**A table of elastic constant C13, elastic constant C11 and shear modulus for crystals of space group P-6m2**

This table covers 15 crystals of space group P-6m2. The elastic constant C13, elastic constant C11 and shear modulus shown for each were computed with MACE-MPA-0+D3(BJ), and the runs were done in MACE 0.3.16.

| crystal | C13 (GPa) | C11 (GPa) | shear modulus (GPa) |
|---|---|---|---|
| Lu2GaInSe6 | 47.5 | 78.85 | 12.53 |
| WMoS4 | 15.5 | 281.50 | 41.89 |
| Y2GaInO6 | 131.1 | 227.02 | 63.16 |
| K2Hg2SbAs | 12.3 | 75.90 | 15.34 |
| Sc2CdSnO6 | 91.0 | 216.35 | 28.08 |
| ScAlAg2O4 | 78.4 | 231.79 | 55.55 |
| Al2TeSe | 14.7 | 67.25 | 15.29 |
| Y4As2S3 | 41.9 | 110.58 | 26.17 |
| AlGaB2N4 | 19.0 | 479.09 | 45.61 |
| WMoSe4 | 20.0 | 188.85 | 37.89 |
| AlGaIn2O6 | 120.7 | 262.93 | 78.78 |
| AlGaIn2Se6 | 40.2 | 89.19 | 15.37 |
| MgSc2SiO6 | 122.2 | 218.70 | 47.74 |
| InSe | 9.4 | 65.65 | 14.31 |
| MoSnS4 | 8.0 | 169.29 | 29.42 |

The elastic constant C11 and the shear modulus tend to move in the same direction here, so crystals with a higher elastic constant C11 generally have a higher shear modulus. The trend does not hold for WMoS4 and Y2GaInO6. With 281.50 GPa against 227.02 GPa, WMoS4 has the higher elastic constant C11, and still its shear modulus, at 41.89 GPa, is lower than that of Y2GaInO6, at 63.16 GPa. A second exception is Lu2GaInSe6 against Al2TeSe: Lu2GaInSe6 has the higher elastic constant C11 (78.85 GPa against 67.25 GPa), yet its shear modulus of 12.53 GPa is lower than the 15.29 GPa of Al2TeSe. The shear modulus spans from 12.53 GPa for Lu2GaInSe6 to 78.78 GPa for AlGaIn2O6.